### Table of net spin moments per atom for crystals of three elements

Quantum ESPRESSO calculations at the BLYP level provide the net spin moments per atom listed here for 10 crystals of three elements. The crystal structures had been relaxed with PBEsol before these calculations. The column for mean atomic mass is derived from the formula alone.

```
crystal   structure  mean atomic mass (u)  net moment per atom (μB)
Mn2SeS         R-3m                    55                       0.0
AlMo4S8       F-43m                    51                       0.0
Nb3VO8         C222                    38                       0.1
Fe3PtB4          Pm                    51                       0.3
Fe3CoB4          Pm                    34                       0.4
CdNiO2         R-3m                    51                       0.5
ZnNiO2         R-3m                    39                       0.5
MnAlSi       P4/nmm                    37                       0.5
MnAlGe       P4/nmm                    52                       0.6
MgMn3Te4      P-43m                    87                       1.9
```

For this set of crystals, mean atomic mass and net spin moment per atom vary without any clear connection.